## Computed ionisation energy, minimum direct gap and electron affinity for films with (110) faces

In this table, 9 films with (110) faces appear with their ionisation energy, minimum direct gap and electron affinity. None of the numbers were measured. All were calculated with HSE03 in VASP 6.6.1. Before these calculations, the crystal structures had been relaxed with r2SCAN.

```
crystal        crystal structure    film  ionisation energy (eV)  minimum direct gap (eV)  electron affinity (eV)
Sn4PbSe5(110)             I4/mmm   6.0 Å                   4.308                      1.1                     3.2
InSb(110)            zinc blende   9.2 Å                   4.837                      1.2                     3.6
ZnO(110)               rock salt   9.1 Å                   5.993                      1.3                     4.7
Si2GeC(110)                I-42d   3.5 Å                   5.215                      1.5                     4.1
CuInS2(110)                I-42d   5.8 Å                   5.803                      1.8                     4.1
GaCuTe2(110)               I-42d   4.2 Å                   5.453                      2.1                     3.5
ZrSnS4(110)                 Imma   5.1 Å                   6.517                      2.1                     4.5
AlP(110)             zinc blende  17.4 Å                   6.059                      2.1                     4.4
TlPbI3(110)                 Cmcm   8.7 Å                   6.378                      3.1                     3.3
```

On the whole, minimum direct gap follows ionisation energy: where the ionisation energy is higher, the minimum direct gap tends to be larger. One exception is ZnO(110): its ionisation energy is higher than that of GaCuTe2(110) (5.993 eV against 5.453 eV), yet its minimum direct gap is smaller, at 1.3 eV against 2.1 eV. At the top end of the ionisation energy range stands ZrSnS4(110) with 6.517 eV. The bottom end is Sn4PbSe5(110) with 4.308 eV.